Here you find 15 aluminium vacancies with their defect formation energy and maximum gap near the Fermi level, each calculated with PBE in GPAW.

| crystal | crystal structure | defect | defect formation energy (eV) | max. gap near the Fermi level (eV) |
|---|---|---|---|---|
| AlN | – | Al vacancy, sheet, cell of 31 atoms | 8.2 | 1.780 |
| Li2AlGaTe4 | I-4 | Al vacancy, cell of 31 atoms | 3.1 | 1.074 |
| AlGaCu2S4 | I-4 | Al vacancy, cell of 31 atoms | 3.9 | 1.342 |
| Al3InO6 | R3 | Al vacancy (site 2 of 3), cell of 39 atoms | 11.7 | 3.094 |
| AlGa5As6 | R3 | Al vacancy, cell of 47 atoms | 3.4 | 0.321 |
| AlGa2As3 | P3m1 | Al vacancy, cell of 53 atoms | 3.6 | 0.380 |
| CaAlF5 | C2/c | Al vacancy, cell of 27 atoms | 16.4 | 5.829 |
| Al5GaAs6 | Pmm2 | Al vacancy (site 1 of 3), cell of 23 atoms | 3.3 | 1.259 |
| AlInO3 | R3c | Al vacancy, cell of 39 atoms | 11.7 | 2.257 |
| AlBN2 | Cm | Al vacancy (5-fold site), −0.5% biaxial strain in the (001) plane, cell of 31 atoms | 5.3 | 2.325 |
| ScAlN2 | R-3m | Al vacancy, cell of 27 atoms | 7.6 | 1.249 |
| CdAl2O4 | spinel | Al vacancy, cell of 27 atoms | 10.7 | 2.212 |
| GaAlAs2 | Pmc2_1 | Al vacancy, cell of 31 atoms | 3.7 | 0.707 |
| Al2InN3 | Cm | Al vacancy (site 2 of 4), cell of 35 atoms | 8.9 | 1.036 |
| Al3SbAs2 | P3m1 | Al vacancy (site 3 of 6), cell of 35 atoms | 3.3 | 0.298 |

As the defect formation energy rises, the maximum gap near the Fermi level tends to rise too. Compare the Al vacancy in Al2InN3 and the Al vacancy in AlGaCu2S4: the defect formation energy is 8.9 eV for the Al vacancy in Al2InN3 and 3.9 eV for the Al vacancy in AlGaCu2S4, while the maximum gap near the Fermi level is 1.036 eV and 1.342 eV. So the Al vacancy in Al2InN3 has the higher defect formation energy but a smaller maximum gap near the Fermi level. Averaged over the 5 crystals that contain arsenic, the maximum gap near the Fermi level comes to 0.593 eV. The other crystals give a mean of 2.220 eV.

The defects here are neutral, and the pure elements serve as the reference for the exchanged atoms.